Calculations with MACE-MPA-0 in MACE were carried out for 12 crystals of space group P2/m that contain phosphorus, and the resulting lattice parameter a and lattice parameter b are tabulated below.

| crystal | a (Å) | b (Å) |
|---|---|---|
| BaCaMg4P4 | 7.2940 | 4.297 |
| Li5PCl2 | 7.1039 | 4.114 |
| SnPbP2 | 7.1199 | 4.055 |
| Y2Sc2AlInP6 | 6.6767 | 3.870 |
| Y4PClO4 | 6.5963 | 3.846 |
| HfPtP2Cl2 | 6.0014 | 3.807 |
| CaEuMn4P4 | 6.6572 | 3.807 |
| ZrPtP2Cl2 | 6.0606 | 3.763 |
| Ga3SbP2 | 6.5633 | 3.746 |
| TiPtP2Cl2 | 5.7600 | 3.744 |
| TaNb7P8 | 6.3278 | 3.448 |
| MnRhP4 | 5.0812 | 2.863 |

- At one end of the range lies BaCaMg4P4, whose lattice parameter a of 7.2940 Å is the largest in the table. At the other end lies MnRhP4, with 5.0812 Å.
- On the whole, a larger lattice parameter a is accompanied by a larger lattice parameter b, though some exceptions occur.
- If Ga3SbP2 is compared with HfPtP2Cl2, the tendency is seen to be reversed. The lattice parameter a of Ga3SbP2 (6.5633 Å) is larger than that of HfPtP2Cl2 (6.0014 Å), whereas its lattice parameter b (3.746 Å) is smaller than that of HfPtP2Cl2 (3.807 Å).
- Averaged over the 3 crystals that contain platinum, the lattice parameter a comes to 5.9407 Å, against 6.6023 Å for the crystals that do not.
- If one element is taken down its group as in TiPtP2Cl2 5.7600 Å, ZrPtP2Cl2 6.0606 Å, HfPtP2Cl2 6.0014 Å, the lattice parameter a is found to go up and down rather than in a single direction.